**Crystals of space group R3m and their calculated effective electron mass and density**

This table reports calculated effective electron mass and density for 12 crystals of space group R3m. The calculations were made with revTPSS in VASP 6.6.1.

```
crystal     electron mass (mₑ)  density (g/cm³)
FeSbO3                    2.50            5.788
BiFeO3                    1.44            8.135
BaSrIN                    0.55            5.138
Sc3AlInN5                 0.45            5.162
SrCaTeS                   0.38            4.001
GaAlP2                    0.34            3.221
Al5As4P                   0.31            3.439
MgGaInO4                  0.23            5.462
Mg4TeSe3                  0.20            3.387
CdPb4Te4Se                0.15            8.031
ZnCdTe2                   0.09            5.663
GaAlSb2                   0.05            4.851
```

Sorting the crystals by effective electron mass does not bring their densities into any recognizable pattern. The 3 crystals that contain oxygen have a mean density of 6.462 g/cm³, and the others one of 4.766 g/cm³.